Change in volume per atom, maximum atomic spin moment and maximum gap near the Fermi level of point defects in crystals that contain fluorine

Below are change in volume per atom, maximum atomic spin moment and maximum gap near the Fermi level of 9 point defects in crystals that contain fluorine. All values come from PBEsol calculations in the unnamed plane-wave code.

| crystal | crystal structure | defect | change in volume (%) | max. spin moment of an atom (μB) | max. gap near the Fermi level (eV) |
|---|---|---|---|---|---|
| CrF2 | P2_1/c | Ag-doped, −1.2% biaxial strain in the (100) plane, cell of 36 atoms | 0.3 | 3.01 | 0.3 |
| MnF2 | P4_2/mnm | Ga-doped, cell of 24 atoms | 0.8 | 4.11 | 0.9 |
| LiF | rock salt | Pd-doped, cell of 54 atoms | 4.3 | 0.75 | 2.9 |
| BaSrIClF2 | Pm | 12.5% Te | 1.5 | 0.52 | 2.9 |
| PH4F | P6_3mc | O-doped, cell of 36 atoms | 0.9 | 0.10 | 3.4 |
| CsAs4F13 | I-4 | O-doped, cell of 36 atoms | 5.6 | 0.15 | 3.5 |
| KMgF3 | cubic perovskite | Cu-doped, cell of 40 atoms | 0.4 | 0.75 | 4.4 |
| PaNa3F8 | I4/mmm | Cd-doped, cell of 24 atoms | 1.3 | 0.40 | 4.7 |
| CaF2 | fluorite | 25% K | 7.8 | 0.13 | 7.0 |

Crystals with a larger maximum gap near the Fermi level mostly have a smaller maximum atomic spin moment. Cd-doped PaNa3F8 departs from this. Its maximum gap near the Fermi level is larger than that of O-doped PH4F (4.7 eV against 3.4 eV), yet its maximum atomic spin moment is larger (0.40 μB against 0.10 μB). The largest maximum gap near the Fermi level is found for CaF2 with 25% K and the smallest maximum gap near the Fermi level for Ag-doped CrF2, at 7.0 eV and 0.3 eV.